For 8 films with (11-20) faces that contain phosphorus, the mean nearest-neighbour distance, surface energy, electron affinity and minimum direct gap were calculated with r2SCAN+D3(BJ)-ATM in the unnamed plane-wave code and are given below.

| crystal | crystal structure | film | mean nearest-neighbour distance (Å) | surface energy (J/m²) | electron affinity (eV) | minimum direct gap (eV) |
|---|---|---|---|---|---|---|
| InP(11-20) | wurtzite | 8.4 Å | 2.514 | 0.7 | 3.727 | 1.9 |
| ZnAlPS(11-20) | R3m | 9.6 Å | 2.289 | 0.9 | 3.930 | 2.3 |
| In4AsP3(11-20) | P3m1 | 8.4 Å | 2.529 | 0.7 | 3.774 | 1.8 |
| BP(11-20) | R-3m | 6.4 Å | 1.800 | 2.3 | 4.784 | 0.8 |
| AlGaInP3(11-20) | P3m1 | 4.0 Å | 2.320 | 0.8 | 3.606 | 2.5 |
| Ga2SbP(11-20) | R3m | 8.3 Å | 2.413 | 0.7 | 3.926 | 1.5 |
| GaIn4P5(11-20) | R3m | 4.1 Å | 2.427 | 0.7 | 3.565 | 2.3 |
| CsCd4P3(11-20) | R-3m | 4.3 Å | 2.638 | 0.5 | 1.952 | 1.4 |

Of all entries, the mean nearest-neighbour distance is largest for CsCd4P3(11-20), at 2.638 Å, and smallest for BP(11-20), at 1.800 Å. A higher surface energy mostly goes with a smaller mean nearest-neighbour distance.